Calculated net spin moments per atom of crystals of four elements

Set: 11 crystals of four elements. Quantities: net spin moments per atom. Source: PBEsol+U calculations in SIESTA. The crystal structures were relaxed beforehand with PBEsol. The mean atomic mass was not computed in these runs. It is set by the composition.

```
crystal             mean atomic mass (u)  net moment per atom (μB)
Cr2FeCoO6 (R3)                     31.48                      1.28
TaMn2AlO6 (Fm-3m)                  41.38                      1.00
MnZnCl2F2 (Cmmm)                   38.20                      0.83
LiMnPO4 (Pnma)                     22.41                      0.71
ScFeBi2O6 (R3)                     61.48                      0.50
Li2Mn3CoO8 (R3m)                   26.12                      0.43
CaLiCrF6 (P-31c)                   23.67                      0.33
CaCoSi2O6 (C2/c)                   25.12                      0.30
Cu2SeSO8 (Amm2)                    30.51                      0.17
YTiAl2O6 (I-42m)                   28.67                      0.10
Ba2MnHgO4 (P4/mmm)                 74.27                      0.00
```

Of all entries, Cr2FeCoO6 shows the largest net spin moment per atom, 1.28 μB. At the other end is Ba2MnHgO4, with 0.00 μB. The mean atomic mass gives no useful guide to the net spin moment per atom for these crystals. Whether each crystal can be made is not known from these calculations. Some are paper structures only.